### Calculated elastic constant C13, Young's modulus, elastic constant C44 and mean nearest-neighbour distance of crystals that contain aluminium

In a series of UPET calculations with PET-MAD-S 1.6, the elastic constant C13, Young's modulus, elastic constant C44 and mean nearest-neighbour distance were determined for 12 crystals that contain aluminium, and the table summarizes the outcome.

```
crystal      structure  C13 (GPa)  Young's modulus (GPa)  C44 (GPa)  mean nearest-neighbour distance (Å)
Al2Ga3BiN6        P3m1       79.5                 126.69      11.02                               1.9517
Al2Ga2Sb3As        R3m       27.1                  79.52      28.67                               2.5836
Ti2AlAg           P3m1       62.8                  55.61      32.71                               2.8051
Al5SbAsP3          R3m       36.1                 100.23      36.37                               2.4148
Al2GaBAs4         P3m1       32.8                 121.02      41.45                               2.3128
Sc2Zr2Al3       P6/mmm       43.2                 136.15      51.54                               2.8238
Al2CuRh           P3m1       80.2                 152.07      52.60                               2.4898
AlWCN             P3m1      124.9                 239.78      54.26                               1.9541
Sc3AlGa2N6        P3m1      119.9                 171.11      58.47                               1.9756
Al5Mo           P6_322       54.7                 213.73      89.99                               2.7322
Zr4AlSiN2        P-6m2       95.4                 226.68     121.47                               2.4299
Ti3NbAl2N2        P3m1       97.7                 273.24     138.59                               2.2744
```

Within the table, Ti3NbAl2N2 has the highest elastic constant C44, at 138.59 GPa, while Al2Ga3BiN6 has the lowest, at 11.02 GPa. Crystals with a higher elastic constant C44 tend to have a higher Young's modulus as well, although the trend is not strict. Not all crystals follow the trend, as Ti2AlAg and Al2Ga3BiN6 show. The elastic constant C44 is higher for Ti2AlAg (32.71 GPa versus 11.02 GPa), but the Young's modulus of Ti2AlAg, 55.61 GPa, is lower than that of Al2Ga3BiN6, 126.69 GPa. For the 4 crystals that contain gallium, the mean elastic constant C44 is 34.90 GPa, and for all other crystals in the table it is 72.19 GPa.